For 12 films with (110) faces, the table reports electron affinity, band gap and ionisation energy. All entries come from PBE+D3(BJ) calculations run in GPAW 26.7.0. Before the calculations, each structure was relaxed with PBEsol.

```json
[
  {"crystal": "Mg2Si(110)", "crystal structure": "antifluorite", "film": "11.2 Å", "electron affinity (eV)": 3.74, "band gap (eV)": 0.162, "ionisation energy (eV)": 3.9},
  {"crystal": "GaSb(110)", "crystal structure": "zinc blende", "film": "13.0 Å", "electron affinity (eV)": 4.03, "band gap (eV)": 0.441, "ionisation energy (eV)": 4.5},
  {"crystal": "Ga2AsP(110)", "crystal structure": "I-42d", "film": "17.7 Å", "electron affinity (eV)": 4.03, "band gap (eV)": 0.991, "ionisation energy (eV)": 5.0},
  {"crystal": "GaP(110)", "crystal structure": "zinc blende", "film": "7.7 Å", "electron affinity (eV)": 4.05, "band gap (eV)": 1.270, "ionisation energy (eV)": 5.3},
  {"crystal": "AlSb(110)", "crystal structure": "zinc blende", "film": "4.4 Å", "electron affinity (eV)": 3.51, "band gap (eV)": 1.430, "ionisation energy (eV)": 4.9},
  {"crystal": "Zn3TeSe2(110)", "crystal structure": "–", "film": "12 Å, Te at the surface", "electron affinity (eV)": 3.59, "band gap (eV)": 1.442, "ionisation energy (eV)": 5.0},
  {"crystal": "ZnSe(110)", "crystal structure": "–", "film": "12 Å, Se at the surface", "electron affinity (eV)": 3.86, "band gap (eV)": 1.787, "ionisation energy (eV)": 5.6},
  {"crystal": "SiCO4(110)", "crystal structure": "C222_1", "film": "13.3 Å", "electron affinity (eV)": 5.27, "band gap (eV)": 2.869, "ionisation energy (eV)": 8.1},
  {"crystal": "NaI(110)", "crystal structure": "rock salt", "film": "6.8 Å", "electron affinity (eV)": 2.43, "band gap (eV)": 2.966, "ionisation energy (eV)": 5.4},
  {"crystal": "SiO2(110)", "crystal structure": "rutile", "film": "8.9 Å", "electron affinity (eV)": 4.07, "band gap (eV)": 3.631, "ionisation energy (eV)": 7.7},
  {"crystal": "CsCl(110)", "crystal structure": "CsCl type", "film": "17.2 Å", "electron affinity (eV)": 0.92, "band gap (eV)": 4.496, "ionisation energy (eV)": 5.4},
  {"crystal": "KF(110)", "crystal structure": "rock salt", "film": "16.9 Å", "electron affinity (eV)": 0.90, "band gap (eV)": 4.714, "ionisation energy (eV)": 5.6}
]
```

- As a rule, though not always, the entries with a larger band gap also show a higher ionisation energy.
- CsCl(110) and SiCO4(110) run against this tendency: CsCl(110) has the larger band gap of the two (4.496 eV against 2.869 eV), yet its ionisation energy is lower (5.4 eV against 8.1 eV).
- Mean band gap: 0.901 eV for the 3 crystals that contain gallium, 2.611 eV for the others.